Computed substitution energy and density of states near the Fermi level of point defects in crystals that contain platinum

I computed substitution energy and density of states near the Fermi level for 9 point defects in crystals that contain platinum with PBEsol, using CP2K. The results are in the table.

| crystal | crystal structure | defect | substitution energy (eV) | DOS within 0.4 eV of the Fermi level (states/eV per atom) |
|---|---|---|---|---|
| Pt2Si | P31m | Ag-doped, cell of 27 atoms | 0.3 | 0.138 |
| Pt2MoSi3 | Pmc2_1 | Al-doped, cell of 24 atoms | −0.2 | 0.196 |
| PdPt3Si2Ge2 | Pm | Ga-doped, cell of 32 atoms | −0.2 | 0.253 |
| InPt5P | P4/mmm | Cd-doped, cell of 28 atoms | 0.7 | 0.262 |
| Co2PdPtSi4 | Pm | Au-doped, cell of 32 atoms | 1.4 | 0.267 |
| PtSn2 | fluorite | Ni-doped, cell of 24 atoms | 0.9 | 0.383 |
| Ti2PtIrSi4 | Pm | Zr-doped, cell of 32 atoms | 0.1 | 0.455 |
| InPt3 | Cu3Au type | Ag-doped, cell of 32 atoms | 1.8 | 0.719 |
| Pt | fcc | Lu-doped, cell of 36 atoms | −3.9 | 1.379 |

Ag-doped InPt3 has the highest substitution energy in the table, 1.8 eV. Lu-doped Pt has the lowest, −3.9 eV. The density of states near the Fermi level and the substitution energy show no clear connection here.

All defects here are neutral. Their energies refer to exchange of atoms with the pure elements.